### Minimum optical phonon frequency and volume per atom for a set of crystals of space group C2/m that contain nickel

The table lists the minimum optical phonon frequency and volume per atom of 15 crystals of space group C2/m that contain nickel, as calculated with MACE-MPA-0 in MACE.

| crystal | min. optical phonon at Γ (cm⁻¹) | volume per atom (Å³) |
|---|---|---|
| NiAg2Hg | 24.66 | 17.1 |
| Cr2NiTe4 | 63.42 | 23.0 |
| Ni5Si3Ge2 | 69.73 | 13.0 |
| MnFeNi4Pt2 | 76.90 | 12.7 |
| Al4NiCu | 80.19 | 13.9 |
| InNi2 | 93.78 | 14.1 |
| Co3Ni8Pt | 98.02 | 11.4 |
| Ni6Pt | 100.17 | 11.7 |
| Fe3Ni8Rh | 115.40 | 11.5 |
| Fe2Ni5 | 116.17 | 11.2 |
| FeNi6Os | 117.07 | 11.6 |
| Al4Ni3 | 117.59 | 12.5 |
| NiRu2 | 118.65 | 13.0 |
| FeNi2B3 | 131.25 | 7.9 |
| NaNiO2 | 162.87 | 10.3 |

As a rule, crystals whose minimum optical phonon frequency is higher have a smaller volume per atom. One departure is seen for NiRu2, whose minimum optical phonon frequency of 118.65 cm⁻¹ is higher than the 98.02 cm⁻¹ of Co3Ni8Pt, while its volume per atom of 13.0 Å³ is larger than the 11.4 Å³ of Co3Ni8Pt. Values of minimum optical phonon frequency extend from 24.66 cm⁻¹, calculated for NiAg2Hg, up to 162.87 cm⁻¹, calculated for NaNiO2.